### Table: minimum direct gap and formation energy of crystals that contain nitrogen

Listed below are the minimum direct gap and formation energy of 16 crystals that contain nitrogen, as calculated with rev-vdW-DF2 in Quantum ESPRESSO 7.5. The mean atomic mass in the table is not a calculated result. It follows directly from the formula.

```
crystal   structure  mean atomic mass (u)  minimum direct gap (eV)  formation energy (eV/atom)
B2SbN3     P6_3/mcm                    31                      0.5                      -0.371
AuBiNCl         R3m                   114                      0.6                       0.357
Ge2NF          Aem2                    45                      0.7                      -0.440
InB2N3         Cmcm                    30                      0.7                      -0.412
GaB3P2N2      P-6m2                    24                      0.7                       0.109
B2SbN3         C2/m                    31                      0.7                      -0.429
AlGaB2N4       P3m1                    22                      0.8                      -0.375
Ge2NF        Pmn2_1                    45                      0.9                      -0.689
BSbN2          P3m1                    40                      0.9                       0.384
B3PN2          C2/m                    15                      1.1                      -0.569
B2PN           C2/m                    17                      1.1                      -0.284
GaAlN2         Pmma                    31                      1.9                      -0.572
B8PN7          Fmm2                    13                      2.3                      -0.926
AlB2N3     P6_3/mcm                    15                      3.0                      -1.105
AlB3N4           Pm                    14                      3.6                      -1.076
BN         wurtzite                    12                      8.3                      -1.351
```

The minimum direct gap is largest for BN (8.3 eV) and smallest for B2SbN3 (P6_3/mcm) (0.5 eV). On the whole, a higher formation energy tends to come with a smaller minimum direct gap. This does not hold for B2PN and Ge2NF (Aem2). The formation energy of B2PN is higher (-0.284 eV/atom against -0.440 eV/atom), but its minimum direct gap of 1.1 eV is larger than the 0.7 eV of Ge2NF (Aem2).